Computed volume per atom and density for crystals of three elements

The volume per atom and density of 7 crystals of three elements were computed with PBEsol in Quantum ESPRESSO. The table collects the results.

| crystal | structure | volume per atom (Å³) | density (g/cm³) |
|---|---|---|---|
| AgGeB | P6_3/mmc | 14.73 | 7.2 |
| Mn2FePd | P4/mmm | 12.51 | 9.0 |
| ZnGaSb | half-Heusler | 22.52 | 6.3 |
| Cd5SnO6 | P31m | 16.28 | 6.6 |
| Mn3PdN | Pm-3m | 11.46 | 8.3 |
| CoNi2Cu2 | I4/mmm | 10.74 | 9.4 |
| BaCd3O4 | Pm-3m | 15.20 | 7.4 |

The density is highest for CoNi2Cu2 and lowest for ZnGaSb. The density tends to be lower in crystals whose volume per atom is larger. For Mn2FePd and Mn3PdN the order is not as expected. Mn2FePd has a larger volume per atom (12.51 Å³ against 11.46 Å³) and a higher density (9.0 g/cm³ against 8.3 g/cm³). Density is the mean atomic mass divided by the volume per atom. For Mn2FePd, the mean atomic mass of 68.04 u is above the 57.05 u of Mn3PdN. This more than offsets its larger volume per atom, so Mn2FePd is the denser crystal.